# Computed densities of states near the Fermi level for crystals that contain sodium

We calculated the densities of states near the Fermi level of 6 crystals that contain sodium with AM05, using VASP, and collected the results in the table. All structures had first been relaxed with a separate method, r2SCAN. Unlike the other columns, the mean atomic mass comes from the chemical formula, not from the calculations.

| crystal | mean atomic mass (u) | DOS within 0.2 eV of the Fermi level (states/eV per atom) |
|---|---|---|
| NaTi2O4 (Imm2) | 26.1 | 0.2 |
| NaLaNb2O6 (P4/mmm) | 44.4 | 0.3 |
| KNa3Ga6 (I4mm) | 52.6 | 0.1 |
| NaSb (zinc blende) | 72.4 | 2.0 |
| NaSb (P6_3/mmc) | 72.4 | 0.7 |
| NaSb (rock salt) | 72.4 | 1.1 |

Crystals with a higher mean atomic mass mostly have a higher density of states near the Fermi level as well. NaTi2O4 and KNa3Ga6 break the rule: KNa3Ga6 has a higher mean atomic mass (52.6 u against 26.1 u) and still a lower density of states near the Fermi level (0.1 states/eV per atom against 0.2 states/eV per atom). The density of states near the Fermi level ranges from 0.1 states/eV per atom for KNa3Ga6 up to 2.0 states/eV per atom for NaSb (zinc blende). Take the 3 crystals that contain antimony. Their mean density of states near the Fermi level is 1.3 states/eV per atom, against 0.2 states/eV per atom for the others.